## Calculated maximum shift of a host atom and defect formation energy of oxygen interstitials

The following table contains calculated maximum shift of a host atom and defect formation energy for 8 oxygen interstitials. The calculations used r2SCAN+D3(BJ)-ATM as implemented in the unnamed plane-wave code.

```
crystal     crystal structure                            defect  max. shift of a host atom (Å)  defect formation energy (eV)
YAl2              cubic Laves  O interstitial, cell of 49 atoms                           0.18                         −3.81
OsMo3                   Pm-3n  O interstitial, cell of 33 atoms                           0.23                         −0.17
PdPt                   P4/mmm  O interstitial, cell of 33 atoms                           0.28                          1.18
Ba2IrO4                I4/mmm  O interstitial, cell of 36 atoms                           0.30                          1.31
ScPd6Sb                P4/mmm  O interstitial, cell of 33 atoms                           0.33                          0.13
MoS2                 P6_3/mmc  O interstitial, cell of 25 atoms                           0.75                          1.75
Ga4CdO7                  C2/c  O interstitial, cell of 25 atoms                           0.79                          1.65
ScInSiGeO7                 P1  O interstitial, cell of 34 atoms                           0.91                          1.53
```

The maximum shift of a host atom ranges from 0.18 Å for the O interstitial in YAl2 to 0.91 Å for the O interstitial in ScInSiGeO7. A larger maximum shift of a host atom tends to accompany a higher defect formation energy, though not in every case. The O interstitial in ScInSiGeO7 and the O interstitial in MoS2 are one exception. The O interstitial in ScInSiGeO7 has the larger maximum shift of a host atom of the two, 0.91 Å compared with 0.75 Å, while its defect formation energy, 1.53 eV, is lower than that of the O interstitial in MoS2, 1.75 eV. For the 3 crystals that contain oxygen, the maximum shift of a host atom averages 0.67 Å. The remaining crystals average 0.35 Å.

The defects considered are neutral. Their energies are given with respect to exchange of atoms with the pure elements.